Net spin moments per atom of crystals of two elements

The table holds calculated net spin moments per atom for 8 crystals of two elements. The method was HSE06, and the program was VASP. Structure relaxation was done earlier, with PBEsol. Note the mean atomic mass column. It is taken from the formula, not from the calculations.

| crystal | structure | net moment per atom (μB) | mean atomic mass (u) |
|---|---|---|---|
| SmS | rock salt | 2.993 | 91.21 |
| Gd2O3 | P-4m2 | 2.800 | 72.50 |
| MnSe | zinc blende | 2.499 | 66.95 |
| FeNi | P4/mmm | 1.797 | 57.27 |
| Nd2O3 | P-3m1 | 1.200 | 67.30 |
| CoSi | Pmmn | 0.393 | 43.51 |
| CrN | I4/mmm | 0.000 | 33.00 |
| MnO2 | Pnnm | 0.000 | 28.98 |

Crystals with a larger net spin moment per atom mostly have a higher mean atomic mass as well. Compare MnSe and Nd2O3. The net spin moment per atom is larger for MnSe, 2.499 μB against 1.200 μB. Still, the mean atomic mass of MnSe is lower, 66.95 u against 67.30 u.